For this sheet I ran PW91 calculations in VASP 6.6.1 on 10 crystals with the antifluorite structure. The table gives the resulting density and lattice parameter a. I did not calculate the mean atomic mass. It is fixed by the chemical formula alone.

```
crystal  density (g/cm³)   a (Å)  mean atomic mass (u)
Na2S                 1.8  6.5592                  26.0
Mg2Si                2.0  6.3591                  25.6
Li2Se                2.8  6.0159                  31.0
Na2Te                2.9  7.3296                  57.9
Si2Sn                4.1  6.5790                  58.3
Al2Pt                7.9  5.9508                  83.0
Ga2Pt               10.2  6.0202                 111.5
In2Pt               10.4  6.4826                 141.6
Cu2Pt               10.9  5.8153                 107.4
Ag2Pt               11.0  6.2766                 136.9
```

Among these crystals, the density of Ag2Pt is highest, at 11.0 g/cm³, while that of Na2S is lowest, at 1.8 g/cm³. In most cases, the crystal with the higher density also has the higher mean atomic mass. Not every pair follows this. For Mg2Si the density is 2.0 g/cm³ and for Na2S it is 1.8 g/cm³, so Mg2Si has the higher density, yet the mean atomic mass of Mg2Si, 25.6 u, is lower than that of Na2S, 26.0 u. More room per atom makes Na2S the less dense crystal, even with its heavier atoms: the volume per atom is 23.5 Å³ for Na2S and 21.4 Å³ for Mg2Si. Split into two groups, the table gives a mean density of 10.1 g/cm³ for the 5 crystals that contain platinum and 2.7 g/cm³ for all others. I find a steady rise in the density as one element is replaced by the next heavier one in its group: Al2Pt 7.9 g/cm³, Ga2Pt 10.2 g/cm³, In2Pt 10.4 g/cm³.